Calculated band gap, lattice parameter a and density of crystals of space group I-4 that contain tellurium

Below are the band gap, lattice parameter a and density of 6 crystals of space group I-4 that contain tellurium. They were calculated, not measured. The method was WC, and the program was SIESTA 5.4.2.

| crystal | band gap (eV) | a (Å) | density (g/cm³) |
|---|---|---|---|
| MgGa2Te4 | 1.3 | 6.13 | 5.03 |
| Ga2HgTe4 | 0.7 | 6.13 | 6.31 |
| NaGa2AgTe4 | 0.7 | 6.63 | 5.02 |
| AlGaAg2Te4 | 0.7 | 6.30 | 5.67 |
| GaInHgTe4 | 0.3 | 6.11 | 6.47 |
| GaInAg2Te4 | 0.2 | 6.40 | 5.88 |

The lattice parameter a ranges from 6.11 Å for GaInHgTe4 to 6.63 Å for NaGa2AgTe4. Where the density is higher, the lattice parameter a is mostly smaller. Compare GaInAg2Te4 with MgGa2Te4. GaInAg2Te4 has the higher density of the two, 5.88 g/cm³ against 5.03 g/cm³. Its lattice parameter a is still larger, 6.40 Å against 6.13 Å. This pair is an exception. Split the table into the 3 crystals that contain silver and the others. The mean lattice parameter a is 6.44 Å in the first group. It is 6.12 Å in the second.